Table of mean nearest-neighbour distance and density of states near the Fermi level for films with (110) faces

The table below lists the mean nearest-neighbour distance and density of states near the Fermi level of 12 films with (110) faces, all calculated with PBE in GPAW 26.7.0.

```
crystal         crystal structure                     film  mean nearest-neighbour distance (Å)  DOS within 0.2 eV of the Fermi level (states/eV per atom)
NiSi2(110)               fluorite                    7.7 Å                                2.338                                                      0.268
NiPtSiGe(110)                P4mm                    7.1 Å                                2.441                                                      0.355
MnNiSb(110)          half-Heusler                   10.4 Å                                2.504                                                      0.361
TaC(110)                rock salt                    9.5 Å                                2.173                                                      0.368
Zn2NiCu(110)                    –   8 Å, Ni at the surface                                2.520                                                      0.499
AlGaAu(110)          half-Heusler                    4.3 Å                                2.651                                                      0.514
ZrCdCu2(110)              Heusler                    9.1 Å                                2.711                                                      0.568
MnGa(110)                  P4/mmm                   15.3 Å                                2.632                                                      0.590
PtW2Si2Ge(110)                  –   9 Å, Pt at the surface                                2.609                                                      0.654
Al3Ru5Si2(110)                  –  11 Å, Si at the surface                                2.543                                                      0.768
TiTaRe2(110)              Heusler                    4.5 Å                                2.615                                                      1.195
Ti2Pd(110)                 I4/mmm                    8.8 Å                                2.692                                                      1.399
```

There is a rough trend. A larger mean nearest-neighbour distance usually comes with a higher density of states near the Fermi level. Compare AlGaAu(110) and Al3Ru5Si2(110): AlGaAu(110) has a mean nearest-neighbour distance of 2.651 Å and Al3Ru5Si2(110) one of 2.543 Å, so AlGaAu(110) has the larger mean nearest-neighbour distance. Its density of states near the Fermi level is lower, though: 0.514 states/eV per atom for AlGaAu(110), 0.768 states/eV per atom for Al3Ru5Si2(110). A further exception: ZrCdCu2(110) has a larger mean nearest-neighbour distance than TiTaRe2(110) (2.711 Å and 2.615 Å), and still its density of states near the Fermi level of 0.568 states/eV per atom is lower than the 1.195 states/eV per atom of TiTaRe2(110). For the 4 crystals that contain nickel, the density of states near the Fermi level averages 0.371 states/eV per atom. The others average 0.757 states/eV per atom.